### Calculated volume per atom and Debye temperature of crystals that contain platinum

Each row holds one of 12 crystals that contain platinum, together with its volume per atom and Debye temperature. The values come from PET-OMat-S calculations run in UPET 0.3.1.

<table>
<tr><th>crystal</th><th>volume per atom (Å³)</th><th>elastic Debye temperature (K)</th></tr>
<tr><td>TaPt5 (C2/m)</td><td>15.81</td><td>286.1</td></tr>
<tr><td>VFeNi3Pt3 (P-4m2)</td><td>13.15</td><td>355.8</td></tr>
<tr><td>Mn6FePtN2 (P4/mmm)</td><td>11.52</td><td>369.6</td></tr>
<tr><td>CrPtTe2 (P-3m1)</td><td>21.90</td><td>147.5</td></tr>
<tr><td>Ta8Ni3Pt (P422)</td><td>16.18</td><td>300.7</td></tr>
<tr><td>Nb2PtIrW2Mo2 (P1)</td><td>16.31</td><td>338.1</td></tr>
<tr><td>La2ZnPt (P4/mmm)</td><td>25.93</td><td>146.7</td></tr>
<tr><td>Co2NiPt5 (I4/mmm)</td><td>14.06</td><td>317.5</td></tr>
<tr><td>Ni2PtSi2Ge (Pm)</td><td>13.30</td><td>332.3</td></tr>
<tr><td>V2NiPtSi2 (R3m)</td><td>15.03</td><td>370.0</td></tr>
<tr><td>PtSb (NiAs type)</td><td>21.36</td><td>168.9</td></tr>
<tr><td>Ti2AgPt (P4/mmm)</td><td>16.39</td><td>305.6</td></tr>
</table>

A higher Debye temperature usually comes with a smaller volume per atom in this table, with some exceptions. Against this tendency, Nb2PtIrW2Mo2 has a higher Debye temperature than TaPt5 (338.1 K against 286.1 K) but a larger volume per atom (16.31 Å³ against 15.81 Å³). Averaged over the 5 crystals that contain nickel, the volume per atom is 14.34 Å³, against 18.46 Å³ for the rest.

These results say nothing about whether each crystal can be made. A number of them exist only on paper.